This table covers 14 films that contain niobium. It gives their work function and density of states near the Fermi level, calculated with r2SCAN. The program was GPAW. A relaxation with PBE preceded these calculations.

| crystal | crystal structure | film | work function (eV) | DOS within 0.2 eV of the Fermi level (states/eV per atom) |
|---|---|---|---|---|
| TaNbAsP(010) | Imm2 | 5.1 Å | 4.56 | 0.836 |
| Ta2NbGe6(001) | – | 14 Å, Ta at the surface | 4.46 | 0.616 |
| TiNbAl6(010) | C2/m | 5.8 Å | 4.41 | 0.706 |
| NbGe2(0001) | P6_222 | 9.1 Å | 4.28 | 0.814 |
| NbZn3(111) | Cu3Au type | 9.1 Å | 4.26 | 0.616 |
| Nb3Mo2C5(001) | – | 11 Å, Mo at the surface | 4.26 | 0.482 |
| NbN(11-20) | WC type | 11.8 Å | 4.15 | 0.396 |
| NbAl2Ni(100) | I-4m2 | 7.6 Å | 4.06 | 0.829 |
| NbSi2(0001) | P6_222 | 8.8 Å | 4.01 | 0.732 |
| Ti2Nb3C5(001) | – | 11 Å, Ti at the surface | 3.96 | 0.386 |
| NbC(001) | rock salt | 13.4 Å | 3.63 | 0.326 |
| Hf3Nb2C5(001) | – | 12 Å, Nb at the surface | 3.63 | 0.162 |
| Ta2Nb3B5(001) | – | 8 Å, Ta at the surface | 3.62 | 0.247 |
| Ta3Nb2C5(001) | – | 11 Å, Nb at the surface | 3.54 | 0.314 |

The work function ranges from 3.54 eV for Ta3Nb2C5(001) to 4.56 eV for TaNbAsP(010). The work function and the density of states near the Fermi level tend to rise together. A larger work function usually comes with a higher density of states near the Fermi level.

Compare Ta2NbGe6(001) and NbAl2Ni(100). The work function of Ta2NbGe6(001) is larger: 4.46 eV against 4.06 eV. But its density of states near the Fermi level is lower: 0.616 states/eV per atom against 0.829 states/eV per atom. For the 5 crystals that contain carbon, the work function averages 3.80 eV. The remaining crystals average 4.20 eV. The work function is almost equal for NbGe2(0001) (4.28 eV) and Nb3Mo2C5(001) (4.26 eV). The density of states near the Fermi level is not: 0.814 states/eV per atom against 0.482 states/eV per atom.